For 13 crystals of space group R-3m I ran SevenNet-0 calculations in SevenNet 0.13.0. The table gives the resulting shear modulus, elastic constant C11 and volume per atom.

```
crystal    shear modulus (GPa)  C11 (GPa)  volume per atom (Å³)
Rb4AsF                    4.93         22                  34.4
Al3GaH12                 20.45         57                  11.8
BaCaF4                   20.63         80                  17.4
CaSnS2                   24.72         85                  24.8
CaPbS2                   27.51         87                  25.4
Al4NiAg3                 27.18        133                  15.8
Rb2Al2SO3                28.16        141                  20.4
In2Pd3Ge                 15.28        144                  17.8
In4C3                    50.49        207                  16.7
Zr4HfC2O3                43.33        305                  12.7
ErTaC2                  100.28        311                  13.1
Zr3HfO8                  96.10        350                  11.3
TiMoN2                   92.32        548                   9.6
```

A higher elastic constant C11 tends to go with a higher shear modulus, though not in every case. One exception: In2Pd3Ge has a higher elastic constant C11 than CaSnS2, 144 GPa against 85 GPa, but its shear modulus is lower, 15.28 GPa against 24.72 GPa. TiMoN2 and ErTaC2 break the tendency too. TiMoN2 has the higher elastic constant C11 (548 GPa against 311 GPa), yet its shear modulus is lower (92.32 GPa against 100.28 GPa). Zr4HfC2O3 and ErTaC2 have nearly the same elastic constant C11, 305 GPa and 311 GPa, but clearly different shear moduli: 43.33 GPa and 100.28 GPa. The shear modulus ranges from 4.93 GPa for Rb4AsF to 100.28 GPa for ErTaC2.